This table covers 8 crystals of space group P3m1. For each crystal it gives longitudinal speed of sound, Debye temperature and formation energy. The values come from PBEsol calculations run in GPAW.

| crystal | longitudinal speed of sound (km/s) | elastic Debye temperature (K) | formation energy (eV/atom) |
|---|---|---|---|
| MnFeNi | 7.329 | 620.1 | 0.0183 |
| TaWSiC | 5.726 | 430.8 | -0.2043 |
| TiAl2Pt | 5.085 | 346.8 | -0.4230 |
| CdHgS2 | 3.645 | 186.0 | -0.4294 |
| NaLi5Bi2 | 3.331 | 237.3 | -0.5105 |
| NaLi5Sb2 | 4.316 | 315.2 | -0.5858 |
| NaLi5As2 | 5.167 | 400.9 | -0.6311 |
| Ca2SbCl | 3.759 | 185.3 | -1.4895 |

Crystals with a higher longitudinal speed of sound mostly have a higher Debye temperature as well. The tendency does not hold for every pair. For Ca2SbCl, the longitudinal speed of sound is higher than for NaLi5Bi2 (3.759 km/s and 3.331 km/s), but the Debye temperature is lower (185.3 K and 237.3 K).

Going down the group in the series NaLi5As2 5.167 km/s, NaLi5Sb2 4.316 km/s, NaLi5Bi2 3.331 km/s, the longitudinal speed of sound decreases at every step. For MnFeNi, the longitudinal speed of sound is 7.329 km/s. No other crystal in the table reaches this value. At the other end, NaLi5Bi2 has the lowest longitudinal speed of sound, 3.331 km/s.